Crystals of space group P4_2/mmc: calculated elastic constant C13 and Young's modulus

In this example we consider 12 crystals of space group P4_2/mmc. For each of them the elastic constant C13 and Young's modulus were calculated at the r2SCAN level using VASP, and the results are collected in the following table.

| crystal | C13 (GPa) | Young's modulus (GPa) |
|---|---|---|
| NiS | 90.97 | 73.9 |
| PdSe | 89.59 | 40.1 |
| PtS | 128.06 | 98.7 |
| PdO | 163.28 | 103.0 |
| CuO | 139.39 | 64.6 |
| NiSe | 86.51 | 45.0 |
| SnSe | 29.57 | 19.7 |
| PtSe | 107.59 | 70.5 |
| AgO | 116.46 | 24.3 |
| PdS | 102.58 | 60.5 |
| NiO | 170.01 | 165.7 |
| PbO | 59.90 | 41.2 |

- When we compare elastic constant C13 and Young's modulus, we find that the two tend to rise together: a higher elastic constant C13 mostly goes with a higher Young's modulus.
- The tendency does not hold for every pair. Compare AgO and NiS: AgO has the higher elastic constant C13 (116.46 GPa against 90.97 GPa), while its Young's modulus is lower (24.3 GPa against 73.9 GPa).
- If we separate the 3 crystals that contain nickel from the rest, we find an average Young's modulus of 94.9 GPa for this group and 58.1 GPa for the remaining crystals.